## Films that contain tellurium: surface energy, ionisation energy and electron affinity

The table lists surface energy, ionisation energy and electron affinity for 14 films that contain tellurium, calculated with PBE in Quantum ESPRESSO 7.5.

```
crystal,crystal structure,film,surface energy (J/m²),ionisation energy (eV),electron affinity (eV)
Y2Te2O(11-20),P-6m2,4.0 Å,0.503,4.22,3.49
SrCaTeS(11-20),R3m,4.4 Å,0.484,4.76,2.32
SrMgTeSe(11-20),R3m,6.5 Å,0.481,4.31,2.52
Li6TeO6(10-11),R-3,5.0 Å,0.477,4.73,2.08
TeO2(001),P2_12_12_1,8.8 Å,0.436,6.92,4.07
BiSbTe2S(010),C2/m,6.3 Å,0.338,4.64,4.54
Ge2SnTeSe2(11-20),P3m1,6.2 Å,0.301,4.86,4.21
SbAsTe2S(010),C2/m,6.1 Å,0.283,4.74,4.63
In2TeS(100),Pmn2_1,6.4 Å,0.281,5.35,4.89
ZnTe(110),zinc blende,19.7 Å,0.246,5.14,3.72
CdTe(10-10),wurtzite,16.2 Å,0.182,5.29,4.23
Cd3Te2S(100),I-4m2,4.5 Å,0.177,5.33,3.74
ZnHg2Te3(010),Imm2,6.9 Å,0.134,5.05,4.11
Hg2TeSe(11-20),P3m1,6.9 Å,0.080,5.36,4.39
```

The ionisation energy and the surface energy tend to move in opposite directions: a higher ionisation energy mostly comes with a lower surface energy. TeO2(001) does not fit this trend. Its ionisation energy is higher than that of ZnHg2Te3(010) (6.92 eV against 5.05 eV), yet its surface energy is higher (0.436 J/m² against 0.134 J/m²). The tendency also fails for SrCaTeS(11-20) and BiSbTe2S(010). With 4.76 eV against 4.64 eV, SrCaTeS(11-20) has the higher ionisation energy, while its surface energy is higher: 0.484 J/m² against 0.338 J/m². With almost equal ionisation energy (4.76 eV and 4.74 eV), SrCaTeS(11-20) and SbAsTe2S(010) still differ in surface energy, at 0.484 J/m² and 0.283 J/m². The highest ionisation energy belongs to TeO2(001) (6.92 eV), the lowest to Y2Te2O(11-20) (4.22 eV).